Computed density of states near the Fermi level, mean nearest-neighbour distance and band gap for crystals of space group P-42m

Calculations with PBE, carried out in VASP, provided the density of states near the Fermi level, mean nearest-neighbour distance and band gap of the 7 crystals of space group P-42m given in the table. Mean atomic masses were obtained from the chemical formulas rather than from the calculations.

| crystal | mean atomic mass (u) | DOS within 0.2 eV of the Fermi level (states/eV per atom) | mean nearest-neighbour distance (Å) | band gap (eV) |
|---|---|---|---|---|
| AlGa2AsN4 | 37.2 | 0.11 | 1.9669 | 0.00 |
| GeSnPb6 | 179.3 | 0.28 | 2.9037 | 0.00 |
| Cd3Hg3P4 | 106.3 | 0.28 | 2.7277 | 0.00 |
| Mn4H5 | 25.0 | 0.45 | 1.7701 | 0.00 |
| Cu2AuAsS4 | 65.9 | 0.47 | 2.3360 | 0.00 |
| Zr4H5 | 41.1 | 0.49 | 2.0574 | 0.00 |
| Ti4H5 | 21.8 | 0.58 | 1.8826 | 0.00 |

The largest mean nearest-neighbour distance in the table is found for GeSnPb6, at 2.9037 Å, and the smallest for Mn4H5, at 1.7701 Å. The mean atomic masses and mean nearest-neighbour distances in the table are broadly correlated: crystals with a higher mean atomic mass mostly show a larger mean nearest-neighbour distance. One deviation from the trend is found when Mn4H5 is compared with Ti4H5: with a higher mean atomic mass (25.0 u against 21.8 u), Mn4H5 nevertheless has a mean nearest-neighbour distance that is smaller (1.7701 Å against 1.8826 Å).